The table below lists the shear modulus, Debye temperature and mean nearest-neighbour distance of 9 crystals that contain niobium, calculated with PET-OMat-S in UPET 0.3.1.

| crystal | structure | shear modulus (GPa) | elastic Debye temperature (K) | mean nearest-neighbour distance (Å) |
|---|---|---|---|---|
| NbV2In | Ama2 | 30 | 261 | 2.6269 |
| Sr3Nb2S7 | C2/m | 26 | 302 | 2.5978 |
| TaNb3Ge4Bi2Sb2 | I4mm | 68 | 322 | 2.7977 |
| TaNbRe2 | C2/m | 111 | 342 | 2.7595 |
| NaLiNb2O6 | R3 | 34 | 411 | 1.9887 |
| KNbH3 | cubic perovskite | 38 | 468 | 2.1963 |
| Ba2NbFeO6 | P4/mmm | 87 | 516 | 2.1797 |
| Hf2Nb2VN5 | I4/mmm | 124 | 526 | 2.1521 |
| ZrTa2Nb2WN6 | P-6 | 158 | 560 | 2.0881 |

Of the crystals in the table, TaNb3Ge4Bi2Sb2 has the largest mean nearest-neighbour distance (2.7977 Å) and NaLiNb2O6 the smallest (1.9887 Å). On the whole, the mean nearest-neighbour distance is smaller where the Debye temperature is higher, though the tendency is not strict. Comparing TaNb3Ge4Bi2Sb2 with NbV2In gives a counterexample. The Debye temperature is higher for TaNb3Ge4Bi2Sb2 (322 K against 261 K), while the mean nearest-neighbour distance is larger (2.7977 Å against 2.6269 Å).